**Results for sheets that contain chlorine: layer spacing, energy above the bulk and net spin moment per atom**

Calculations with PBE+D3(BJ), carried out in VASP 6.6.1, provided the layer spacing, energy above the bulk and net spin moment per atom of the 6 sheets that contain chlorine given in the table.

| crystal | form | layer spacing (Å) | energy above the bulk (J/m²) | net moment per atom (μB) |
|---|---|---|---|---|
| Ti2Br3Cl3 | 2 layers | 6.197 | 0.26 | 0.2 |
| CuCl2 | 4 layers | 5.687 | 0.23 | 0.3 |
| VSbN2Cl2 | 2 layers | 9.197 | 0.30 | 0.0 |
| Mg3CuCl8 | 2 layers | 5.842 | 0.22 | 0.1 |
| VCl3 | 2 layers | 5.798 | 0.24 | 0.5 |
| NiICl | 2 layers | 6.082 | 0.33 | 0.7 |

Of the crystals listed, VSbN2Cl2 has the largest layer spacing (9.197 Å) and CuCl2 the smallest layer spacing (5.687 Å). In general, a higher energy above the bulk is accompanied by a larger layer spacing. Counter to this tendency, the layer spacing of CuCl2 (5.687 Å) is smaller than that of Mg3CuCl8 (5.842 Å), even though the energy above the bulk of CuCl2 is higher (0.23 J/m² vs 0.22 J/m²).